The table lists 9 crystals of space group I-4m2 with their band gaps, calculated with WC in GPAW. Each crystal structure had been relaxed with PBEsol beforehand. Unlike the other columns, the mean atomic mass comes directly from the formula, not from the calculations.

| crystal | mean atomic mass (u) | band gap (eV) |
|---|---|---|
| LuTaO4 | 69.99 | 2.550 |
| NbVBi2O8 | 57.48 | 2.546 |
| SnBiSbTe4 | 137.12 | 0.000 |
| Cd3Te2Se | 111.90 | 0.489 |
| AlGa2As2P | 57.87 | 1.276 |
| MgCd2Se3 | 81.01 | 1.037 |
| Ga2InAs2P | 72.51 | 0.355 |
| MgCd2Te3 | 105.32 | 1.132 |
| MgCd2S3 | 57.55 | 1.603 |

The band gap ranges from 0.000 eV for SnBiSbTe4 to 2.550 eV for LuTaO4. A higher mean atomic mass tends to go with a smaller band gap in this table.

For LuTaO4 and MgCd2S3, the mean atomic mass is 69.99 u and 57.55 u, and the band gap is 2.550 eV and 1.603 eV. Here the crystal with the higher mean atomic mass has the larger band gap, against the tendency. A second case of this kind involves MgCd2Te3 and Ga2InAs2P. Here MgCd2Te3 has the higher mean atomic mass (105.32 u versus 72.51 u), and still the band gap of MgCd2Te3, 1.132 eV, is larger than that of Ga2InAs2P, 0.355 eV. Along MgCd2S3 1.603 eV, MgCd2Se3 1.037 eV, MgCd2Te3 1.132 eV, where one element is replaced by the next in its group, the band gap follows no steady direction. With mean atomic masses of 57.48 u and 57.87 u, NbVBi2O8 and AlGa2As2P are almost equal in this respect. Their band gaps, 2.546 eV and 1.276 eV, are not.